We calculate the formation energy and mean nearest-neighbour distance of 19 crystals of four elements with MACE-MPA-0, using MACE, and collect the results in the table below.

| crystal | structure | formation energy (eV/atom) | mean nearest-neighbour distance (Å) |
|---|---|---|---|
| CsPH2O4 | P2_1 | -2.0171 | 1.48 |
| TaNbH2O6 | R-3 | -2.0894 | 1.59 |
| NbSb2AsO10 | Amm2 | -1.6061 | 1.86 |
| KLaZnH6 | P3m1 | -0.3160 | 1.99 |
| InCuSn2O6 | Pmm2 | -1.3118 | 2.03 |
| Ba2SrTi3O9 | P4mm | -3.2498 | 2.09 |
| TaV4CN4 | P3m1 | -0.7940 | 2.10 |
| ZrCr2MoN4 | P3m1 | -0.5831 | 2.13 |
| Ca2ScNbO6 | P4/mmm | -3.0804 | 2.13 |
| Sr3Cu2PbO6 | C2 | -1.9071 | 2.17 |
| ZrTiWN3 | P3m1 | -1.1595 | 2.18 |
| La5Y3H8O8 | P-4m2 | -2.3533 | 2.35 |
| SrZrSO2 | P4/mmm | -2.7285 | 2.37 |
| Li2HgSiSe4 | I-42m | -0.7241 | 2.42 |
| La3AgSiS7 | P6_3 | -1.6234 | 2.45 |
| Ti2GaSeS2 | C2 | -0.7892 | 2.48 |
| Ca4SbPO | Cmcm | -1.6742 | 2.63 |
| Sr6SiGeO2 | Pmma | -1.4300 | 2.67 |
| ZrTiSiGe | Pmmm | -0.5089 | 2.70 |

We find no clear link between mean nearest-neighbour distance and formation energy in these data. On average, the formation energy comes to -2.1316 eV/atom for the 11 crystals that contain oxygen and to -0.8123 eV/atom for the rest.